The following table gives calculated values of density of states near the Fermi level, Fermi velocity and volume per atom for 6 elemental crystals. All calculations used r2SCAN+rVV10 and were run in VASP.

| crystal | structure | DOS within 0.2 eV of the Fermi level (states/eV per atom) | mean Fermi velocity (×10⁵ m/s) | volume per atom (Å³) |
|---|---|---|---|---|
| Sr | bcc | 1.504 | 2.85 | 54.844 |
| Br | I4/mmm | 0.418 | 13.04 | 28.103 |
| Mo | fcc | 1.237 | 5.49 | 15.823 |
| Si | I4_1/amd | 0.330 | 13.33 | 15.172 |
| Re | fcc | 0.791 | 7.65 | 14.699 |
| Cr | bcc | 0.609 | 5.69 | 11.149 |

A higher density of states near the Fermi level mostly goes with a lower Fermi velocity in this table. An exception: Re has a higher density of states near the Fermi level than Cr (0.791 states/eV per atom and 0.609 states/eV per atom), but the Fermi velocity of Re, 7.65 ×10⁵ m/s, is higher than that of Cr, 5.69 ×10⁵ m/s.